Point defects in crystals that contain magnesium: distance to the site's neighbours, maximum gap near the Fermi level and maximum atomic spin moment

This page collects 14 point defects in crystals that contain magnesium together with their distance to the site's neighbours, maximum gap near the Fermi level and maximum atomic spin moment, which we calculated with LDA using VASP.

<table>
<tr><th>crystal</th><th>crystal structure</th><th>defect</th><th>mean distance to neighbours (Å)</th><th>max. gap near the Fermi level (eV)</th><th>max. spin moment of an atom (μB)</th></tr>
<tr><td>Mg3Zn5O8</td><td>Amm2</td><td>10% Ni</td><td>1.926</td><td>0.5</td><td>1.5</td></tr>
<tr><td>MgSiO3</td><td>C2/m</td><td>N-doped, cell of 30 atoms</td><td>1.687</td><td>3.7</td><td>0.5</td></tr>
<tr><td>Mg3P2</td><td>Ia-3</td><td>Ge-doped, cell of 40 atoms</td><td>2.626</td><td>0.9</td><td>0.2</td></tr>
<tr><td>MgZnO2</td><td>R-3m</td><td>Ag-doped, cell of 28 atoms</td><td>2.232</td><td>1.7</td><td>0.4</td></tr>
<tr><td>MgO</td><td>P4_2/mnm</td><td>Cu-doped, cell of 32 atoms</td><td>1.962</td><td>2.0</td><td>0.6</td></tr>
<tr><td>Mg2Zn3O5</td><td>Cm</td><td>Mn-doped, cell of 30 atoms</td><td>1.993</td><td>0.9</td><td>4.2</td></tr>
<tr><td>Mg2TiGeO6</td><td>R3</td><td>Bi-doped, cell of 40 atoms</td><td>2.198</td><td>1.6</td><td>0.2</td></tr>
<tr><td>MgZn2O3</td><td>Cm</td><td>Cu-doped, cell of 36 atoms</td><td>1.958</td><td>0.8</td><td>0.6</td></tr>
<tr><td>Mg3Zn2CdO6</td><td>P3m1</td><td>4.17% N</td><td>2.089</td><td>0.4</td><td>0.4</td></tr>
<tr><td>Mg2TiO4</td><td>P4_122</td><td>F-doped, cell of 28 atoms</td><td>2.112</td><td>3.4</td><td>0.4</td></tr>
<tr><td>Mg3SeS2</td><td>P3m1</td><td>As-doped, cell of 24 atoms</td><td>2.572</td><td>2.0</td><td>0.3</td></tr>
<tr><td>Mg4CdCuO6</td><td>P2/m</td><td>8.33% N</td><td>2.108</td><td>1.7</td><td>0.6</td></tr>
<tr><td>Mg2SiGeO6</td><td>R3</td><td>Cu-doped, cell of 40 atoms</td><td>2.089</td><td>3.3</td><td>0.6</td></tr>
<tr><td>Mg4I3Br5</td><td>–</td><td>16.7% S, sheet</td><td>2.449</td><td>3.5</td><td>0.4</td></tr>
</table>

As a rule of thumb for this table, a larger distance to the site's neighbours goes along with a smaller maximum atomic spin moment, though not in every case. The tendency does not hold for Mn-doped Mg2Zn3O5 and N-doped MgSiO3. Although the distance to the site's neighbours of Mn-doped Mg2Zn3O5 is larger (1.993 Å against 1.687 Å), its maximum atomic spin moment is larger than that of N-doped MgSiO3 (4.2 μB against 0.5 μB).

The same happens with Mg4I3Br5 with 16.7% S and Bi-doped Mg2TiGeO6: although the distance to the site's neighbours of Mg4I3Br5 with 16.7% S is larger (2.449 Å compared with 2.198 Å), the maximum atomic spin moment of Mg4I3Br5 with 16.7% S is larger, at 0.4 μB against 0.2 μB for Bi-doped Mg2TiGeO6. Of all the crystals in the table, Ge-doped Mg3P2 has the largest distance to the site's neighbours at 2.626 Å, while N-doped MgSiO3 has the smallest at 1.687 Å. A similar distance to the site's neighbours does not guarantee a similar maximum atomic spin moment, as Cu-doped MgO and Mn-doped Mg2Zn3O5 show. Their distance to the site's neighbours values are 1.962 Å and 1.993 Å, but their maximum atomic spin moment values are 0.6 μB and 4.2 μB.